# Computed outward shift of the neighbours, maximum shift of a host atom and density of states near the Fermi level for point defects in crystals that contain germanium

The outward shift of the neighbours, maximum shift of a host atom and density of states near the Fermi level of 9 point defects in crystals that contain germanium are given below. Each value is a calculated result. The calculations used r2SCAN in the unnamed plane-wave code.

```
crystal	crystal structure	defect	mean outward shift of neighbours (Å)	max. shift of a host atom (Å)	DOS within 0.4 eV of the Fermi level (states/eV per atom)
Ge2Sn3	R-3m	Sn vacancy (next to 4 Sn), cell of 29 atoms	-0.51	0.612	0.231
SiGeSn2	P3m1	Sn vacancy (next to 4 Sn), cell of 31 atoms	-0.49	0.546	0.235
GePb4C3	P-4m2	C-on-Pb antisite (next to 2 C), cell of 32 atoms	-0.47	0.652	0.191
SiGeSn	P3m1	Sn vacancy (next to 4 Ge), cell of 23 atoms	-0.30	0.503	0.278
Pt4Si3Ge	Pm	Si-on-Pt antisite (site 4 of 4), cell of 32 atoms	0.00	0.222	0.277
SrAlGe	P-6m2	Al-on-Ge antisite, cell of 24 atoms	0.00	0.021	0.351
SiGe	C2/c	Ge-on-Si antisite, cell of 32 atoms	0.04	0.047	0.127
GeSn	Pmma	Sn-on-Ge antisite, cell of 32 atoms	0.14	0.138	0.072
Si4Ge3C	P-43m	Ge-on-C antisite, cell of 64 atoms	0.38	0.376	0.046
```

The outward shift of the neighbours mostly falls as the maximum shift of a host atom grows. A few crystals may break this pattern. The Ge-on-C antisite in Si4Ge3C and the Al-on-Ge antisite in SrAlGe go against this tendency. The Ge-on-C antisite in Si4Ge3C has the larger maximum shift of a host atom, 0.376 Å against 0.021 Å. Yet its outward shift of the neighbours is larger, 0.38 Å against 0.00 Å. The largest maximum shift of a host atom belongs to the C-on-Pb antisite in GePb4C3, with 0.652 Å. The smallest belongs to the Al-on-Ge antisite in SrAlGe, with 0.021 Å.